### Computed minimum optical phonon frequency, elastic constant C33 and transverse speed of sound for crystals of three elements

For 18 crystals of three elements, the minimum optical phonon frequency, elastic constant C33 and transverse speed of sound were calculated with MACE-MPA-0+D3(BJ) using MACE, and the results are given in the following table.

| crystal | structure | min. optical phonon at Γ (cm⁻¹) | C33 (GPa) | transverse speed of sound (km/s) |
|---|---|---|---|---|
| Cs3AgO | P6_3/mmc | 22.96 | 33.35 | 1.4 |
| Ce2SnO6 | P-3m1 | 100.30 | 241.20 | 3.0 |
| Hf3Si3N8 | R3 | 84.76 | 313.64 | 3.3 |
| Ce2TiO6 | P-3m1 | -149.24 | 251.83 | 3.3 |
| MgHgS2 | P3m1 | 47.48 | 83.78 | 1.6 |
| Zn3CdO4 | R-3m | 79.42 | 278.61 | 2.9 |
| Sr3SeO2 | P-3m1 | 74.55 | 97.86 | 2.6 |
| ZrSiS | P4/nmm | 145.14 | 274.78 | 4.7 |
| B6As5N | P31m | 147.54 | 342.34 | 4.1 |
| Si3Ge3N8 | R3 | 167.69 | 444.16 | 5.1 |
| Cu3AgO2 | R-3m | 46.19 | 114.95 | 0.9 |
| Al3AsP2 | I-4m2 | 113.14 | 132.81 | 3.8 |
| ZnCS3 | R-3c | -31.05 | 79.36 | 2.6 |
| ScAlO3 | R3c | 231.95 | 243.70 | 5.1 |
| HfZnO3 | R3c | 41.02 | 224.76 | 3.1 |
| Li8SnO6 | P6_3cm | 94.91 | 132.66 | 3.9 |
| AlInO3 | R-3c | -142.82 | 282.57 | 3.0 |
| NaTlSe2 | R-3m | 68.09 | 54.30 | 1.6 |

Crystals with a higher transverse speed of sound tended to have a higher elastic constant C33 as well. This tendency did not hold for Li8SnO6 and Zn3CdO4. Although Li8SnO6 had the higher transverse speed of sound (3.9 km/s against 2.9 km/s), its elastic constant C33 of 132.66 GPa was lower than the 278.61 GPa of Zn3CdO4. No crystal in the table exceeded Si3Ge3N8 in elastic constant C33 (444.16 GPa), and none fell below Cs3AgO (33.35 GPa). The phonon frequencies were listed in the table with imaginary modes given as negative numbers. Any such mode showed that the structure was not stable in this form.